This brief covers 8 crystals of three elements. For each, it gives formation energy, density of states near the Fermi level and mean nearest-neighbour distance. The values come from r2SCAN calculations run in VASP.

```
crystal                formation energy (eV/atom)  DOS within 0.2 eV of the Fermi level (states/eV per atom)  mean nearest-neighbour distance (Å)
MgCuO2 (R3m)                                −1.68                                                       0.70                               1.9368
YMgGe (P6_3/mmc)                            −0.60                                                       0.46                               2.8365
HfOsSi (P-62m)                              −0.92                                                       0.41                               2.5668
PtSiPb (half-Heusler)                       −0.03                                                       0.38                               2.7416
TiNbGe4 (F222)                              −0.35                                                       0.33                               2.6321
InAgAu2 (Amm2)                              −0.14                                                       0.30                               2.8968
Cu3Au3Sn2 (P-6m2)                            0.04                                                       0.25                               2.7283
NaWO2 (R-3m)                                −1.71                                                       0.21                               2.1827
```

The highest formation energy belongs to Cu3Au3Sn2, at 0.04 eV/atom. The lowest belongs to NaWO2, at −1.71 eV/atom. Sorting by formation energy roughly sorts by mean nearest-neighbour distance too. The crystals with a higher formation energy mostly show a larger mean nearest-neighbour distance. Not every pair fits. For Cu3Au3Sn2, the formation energy is 0.04 eV/atom, higher than the −0.60 eV/atom of YMgGe. Its mean nearest-neighbour distance of 2.7283 Å is smaller than the 2.8365 Å of YMgGe.